Table of electron affinity, ionisation energy and surface energy for films with (11-20) faces that contain phosphorus

The table lists the electron affinity, ionisation energy and surface energy of 14 films with (11-20) faces that contain phosphorus. All values were calculated with PBE in GPAW 26.7.0.

| crystal | crystal structure | film | electron affinity (eV) | ionisation energy (eV) | surface energy (J/m²) |
|---|---|---|---|---|---|
| K2Pb2SbP(11-20) | P3m1 | 4.4 Å | 2.737 | 3.5 | 0.26 |
| SrIn2P2(11-20) | P6_3/mmc | 8.3 Å | 3.221 | 3.6 | 0.70 |
| SnP(11-20) | P-3m1 | 4.2 Å | 4.440 | 4.5 | 0.44 |
| InBSbP(11-20) | P3m1 | 7.9 Å | 3.920 | 4.7 | 0.39 |
| ZnSiAsP(11-20) | R3m | 3.9 Å | 4.379 | 4.9 | 0.39 |
| AlInSbP(11-20) | P3m1 | 8.5 Å | 3.944 | 4.9 | 0.23 |
| AlGaSbP(11-20) | R3m | 8.3 Å | 3.858 | 4.9 | 0.51 |
| In3Sb2P(11-20) | P3m1 | 4.5 Å | 3.710 | 5.0 | 0.29 |
| In2AsP(11-20) | R3m | 6.4 Å | 4.439 | 5.1 | 0.55 |
| In3AsP2(11-20) | P3m1 | 6.4 Å | 4.463 | 5.1 | 0.57 |
| In2SbP(11-20) | P3m1 | 4.4 Å | 3.598 | 5.2 | 0.28 |
| B2PN(11-20) | P3m1 | 5.8 Å | 4.418 | 5.3 | -0.52 |
| Hg2PBr(11-20) | R3m | 6.5 Å | 3.907 | 5.7 | 0.05 |
| Al3As2P(11-20) | P3m1 | 4.0 Å | 3.718 | 5.8 | 0.60 |

The data give no clear trend between the ionisation energy and the electron affinity. Of all crystals in the table, Al3As2P(11-20) has the highest ionisation energy, at 5.8 eV. The lowest ionisation energy belongs to K2Pb2SbP(11-20), at 3.5 eV.